Included here are 15 bismuth-doped crystals, each with its density of states near the Fermi level and substitution energy. The calculations were carried out in GPAW at the PBEsol level.

| crystal | crystal structure | defect | DOS within 0.4 eV of the Fermi level (states/eV per atom) | substitution energy (eV) |
|---|---|---|---|---|
| Si2GeC | P3m1 | Bi-doped, cell of 36 atoms | 0.295 | 2.39 |
| ZrHfN2 | P-3m1 | Bi-doped, cell of 32 atoms | 0.258 | 6.94 |
| Cu2Sb | P4/nmm | Bi-doped, cell of 24 atoms | 0.285 | 0.36 |
| ZrTiH4 | C2/m | Bi-doped, cell of 24 atoms | 0.381 | 4.46 |
| LiMgSb | half-Heusler | Bi-doped, cell of 24 atoms | 0.200 | 0.30 |
| TaMo3N4 | P-6m2 | Bi-doped, cell of 32 atoms | 0.388 | 7.63 |
| Si5Ge4C | R3m | Bi-doped, cell of 30 atoms | 0.137 | 1.36 |
| TaSiC2 | P6_3mc | Bi-doped, cell of 32 atoms | 0.338 | 3.55 |
| Ca2Au2Pb | P4/mbm | Bi-doped, cell of 30 atoms | 0.437 | -0.36 |
| TiPtTe2Se2 | – | Bi-doped, sheet, cell of 24 atoms | 0.407 | 0.86 |
| SrNiCuAs2 | I-4m2 | Bi-doped, cell of 25 atoms | 0.423 | 0.91 |
| ZrAg5Sn2 | Pmm2 | Bi-doped, cell of 32 atoms | 0.443 | 0.61 |
| Au5Sb | R32 | Bi-doped, cell of 24 atoms | 0.285 | 0.09 |
| RhIr3O8 | Cmmm | Bi-doped, cell of 24 atoms | 0.499 | 0.72 |
| La4Sb3 | I-43d | Bi-doped, cell of 28 atoms | 0.914 | 0.45 |

No consistent link between density of states near the Fermi level and substitution energy is apparent in these data. The values of density of states near the Fermi level span from 0.137 states/eV per atom (Bi-doped Si5Ge4C) up to 0.914 states/eV per atom (Bi-doped La4Sb3). The defects are treated as neutral. Atoms added or removed are taken from or returned to the pure elements.